**Crystals of space group P-4m2 that contain oxygen: density, lattice parameter a and minimum direct gap**

What follows are the calculated density, lattice parameter a and minimum direct gap of 8 crystals of space group P-4m2 that contain oxygen. The method was LDA, and the program was Quantum ESPRESSO 7.5.

```
crystal	density (g/cm³)	a (Å)	minimum direct gap (eV)
ZrSiO4	5.22	3.2999	2.36
ZrTiO4	5.60	3.4494	2.49
TaAlO4	7.91	3.3622	3.06
TaInO4	9.22	3.4800	3.13
LaTaO4	8.86	3.5778	2.39
NbAlO4	5.40	3.3487	2.29
ScTaO4	7.95	3.4560	2.95
YTaO4	8.45	3.5283	2.81
```

- As a rule, the density is higher where the lattice parameter a is larger.
- Compare ZrTiO4 with TaAlO4. The lattice parameter a is 3.4494 Å for ZrTiO4 and 3.3622 Å for TaAlO4. The density is 5.60 g/cm³ for ZrTiO4 and 7.91 g/cm³ for TaAlO4. So ZrTiO4 has the larger lattice parameter a but the lower density.
- Crystals that contain tantalum number 5 here. They have a mean lattice parameter a of 3.4809 Å, while the others have one of 3.3660 Å.
- The lattice parameter a spans a range from 3.2999 Å for ZrSiO4 to 3.5778 Å for LaTaO4.